For 15 crystals that contain lithium, we calculated the elastic constant C13, longitudinal speed of sound and elastic constant C33. The calculations used PET-OMat-S+D3(BJ) and were carried out in UPET 0.3.1.

\begin{tabular}{lrrr}
\hline
crystal & C13 (GPa) & longitudinal speed of sound (km/s) & C33 (GPa) \\
\hline
LiInTe2 (R3m) & 14 & 2.8 & 36 \\
NaLi5Bi2 (P3m1) & 5 & 3.4 & 62 \\
LiGeBSe4 (I-4) & 34 & 3.6 & 51 \\
LiInS2 (I-42d) & 37 & 4.3 & 59 \\
NaLi5Sb2 (P3m1) & 6 & 4.4 & 67 \\
K3LiCr2O8 (P-3m1) & 11 & 4.5 & 94 \\
CaLiSb (P4/nmm) & 26 & 4.5 & 54 \\
LiGa2AgS4 (I-42m) & 46 & 4.8 & 85 \\
Li2MnF6 (P4\_2/mnm) & 29 & 5.5 & 112 \\
Li2TiF6 (P4\_2/mnm) & 30 & 5.7 & 104 \\
Li2HCl (R-3m) & 10 & 6.3 & 69 \\
LiBS2 (I-42d) & 60 & 7.2 & 85 \\
Li2ZrSeO6 (R3) & 99 & 7.5 & 248 \\
Li7VO6 (R3) & 67 & 8.2 & 179 \\
Li2ZrSO6 (R3) & 118 & 8.3 & 269 \\
\hline
\end{tabular}

At the top of the elastic constant C13 scale sits Li2ZrSO6, with 118 GPa. At the bottom sits NaLi5Bi2, with 5 GPa. As a rule, the elastic constant C13 is higher where the longitudinal speed of sound is higher. Li2HCl and LiInS2 break the pattern. The longitudinal speed of sound of Li2HCl, 6.3 km/s, is higher than the 4.3 km/s of LiInS2. Even so, its elastic constant C13 is lower: 10 GPa against 37 GPa. The tendency also breaks down for K3LiCr2O8 and LiGeBSe4. With 4.5 km/s, K3LiCr2O8 has a higher longitudinal speed of sound than LiGeBSe4, which has 3.6 km/s. Even so, the elastic constant C13 of K3LiCr2O8 is lower, at 11 GPa versus 34 GPa. By longitudinal speed of sound, Li7VO6 and Li2ZrSO6 are close to twins, at 8.2 km/s and 8.3 km/s. By elastic constant C13, they are clearly apart, at 67 GPa and 118 GPa. The 4 crystals that contain oxygen have a mean elastic constant C13 of 74 GPa. The others average 27 GPa.